Computed density and band gap for a set of crystals that contain antimony

Listed below are 8 crystals that contain antimony with their density and band gap, calculated in VASP at the r2SCAN+rVV10 level.

| crystal | structure | density (g/cm³) | band gap (eV) |
|---|---|---|---|
| AlB5SbN5 | Cm | 2.792 | 0.00 |
| Al3SbAsP | P3m1 | 3.564 | 0.71 |
| GeSb2S4 | R3m | 4.533 | 0.24 |
| Li2VSbO6 | R-3 | 4.859 | 2.00 |
| SbSI | Pnma | 5.156 | 1.87 |
| Ga2SbAs | P-4m2 | 5.480 | 0.28 |
| BeSnSb2 | I-42d | 5.511 | 0.24 |
| CdSb | Pbca | 6.708 | 0.36 |

The table shows no clear relation between the band gap and the density. Of all entries, CdSb has the highest density (6.708 g/cm³) and AlB5SbN5 the lowest density (2.792 g/cm³).